## Band gap, lattice parameter a and density computed for crystals of space group P3m1 that contain sulfur

Below are the band gap, lattice parameter a and density of 16 crystals of space group P3m1 that contain sulfur. The calculations used PBE as implemented in ABINIT.

| crystal | band gap (eV) | a (Å) | density (g/cm³) |
|---|---|---|---|
| Zn2HgTeS2 | 0.00 | 4.159 | 5.68 |
| ScCuS2 | 0.87 | 3.755 | 3.90 |
| MgZn2TeS2 | 0.48 | 4.099 | 3.96 |
| Zn2CdTeS2 | 0.24 | 4.147 | 4.77 |
| Mg2SeS | 2.74 | 4.153 | 2.66 |
| CdZnS2 | 1.30 | 4.006 | 4.36 |
| Cd2SeS | 0.68 | 4.288 | 5.00 |
| MgZn2SeS2 | 1.59 | 3.982 | 3.70 |
| CdPbS2 | 1.25 | 4.259 | 5.19 |
| Hg2SeS | 0.00 | 4.333 | 7.36 |
| NaLiSO | 0.28 | 4.047 | 1.90 |
| MgCdS2 | 1.90 | 4.125 | 3.39 |
| CdHgSeS | 0.00 | 4.315 | 6.21 |
| CdHgS2 | 0.19 | 4.219 | 5.92 |
| BeCdSeS | 1.03 | 3.853 | 4.51 |
| CuAsS2 | 0.46 | 3.734 | 4.52 |

Of all entries, Hg2SeS has the highest density (7.36 g/cm³) and NaLiSO the lowest density (1.90 g/cm³). There is a tendency for the band gap to be smaller when the density is higher. CdZnS2 and NaLiSO run counter to this tendency. The density of CdZnS2 (4.36 g/cm³) exceeds that of NaLiSO (1.90 g/cm³), whereas the band gap of CdZnS2 (1.30 eV) is larger than that of NaLiSO (0.28 eV). Also compare CdPbS2 with MgZn2TeS2. Although the density of CdPbS2 is higher (5.19 g/cm³ versus 3.96 g/cm³), its band gap is larger (1.25 eV versus 0.48 eV). Expect band gaps from PBE to be smaller than measured band gaps in most cases. With PBE, volumes tend to come out slightly too large, which makes the densities slightly too low.